### Volume per atom and formation energy across a set of crystals that contain niobium

Using VASP with r2SCAN+D3(BJ), the volume per atom and formation energy were calculated for 13 crystals that contain niobium. The table below shows what came out. Unlike the other columns, the mean atomic mass needs no calculation of this kind. We can work it out from the formula alone.

| crystal | volume per atom (Å³) | formation energy (eV/atom) | mean atomic mass (u) |
|---|---|---|---|
| Hf2NbTe6 (P-31c) | 29.0 | -0.79 | 135.05 |
| Hf2NbTe6 (P-31m) | 29.1 | -0.79 | 135.05 |
| NbW3Se8 (Pm) | 21.1 | -0.60 | 106.35 |
| NbMoTe2Se2 (P3m1) | 23.6 | -0.61 | 100.33 |
| NbW3Se2S6 (Pm) | 19.2 | -0.82 | 82.89 |
| Nb4TeSe4S3 (P3m1) | 21.7 | -1.01 | 75.94 |
| Nb2WMoSe4S4 (Pm) | 20.0 | -0.97 | 75.81 |
| TaNbS4 (Cm) | 19.4 | -1.27 | 67.02 |
| TaNbS4 (C2/m) | 19.2 | -1.27 | 67.02 |
| Nb3ReS8 (P-6m2) | 19.0 | -1.06 | 60.12 |
| NbSnS4 (C2/m) | 21.7 | -0.84 | 56.64 |
| NbS2 (Pa-3) | 18.5 | -0.87 | 52.34 |
| TiNbS4 (P-3m1) | 19.1 | -1.41 | 44.84 |

The formation energy spans a range from -1.41 eV/atom for TiNbS4 up to -0.60 eV/atom for NbW3Se8. These are the lowest and highest values in the table. Comparing any two crystals in the table, the one with the higher mean atomic mass will usually have the higher formation energy too. This is a general pattern rather than a rule without exceptions. We can see an exception when we compare TaNbS4 (Cm) with NbS2. TaNbS4 (Cm) has the higher mean atomic mass (67.02 u against 52.34 u), and yet its formation energy of -1.27 eV/atom is lower than the -0.87 eV/atom of NbS2. It helps to compare groups. Among the 9 crystals that contain sulfur, the formation energy averages -1.06 eV/atom, whereas the remaining crystals average -0.70 eV/atom.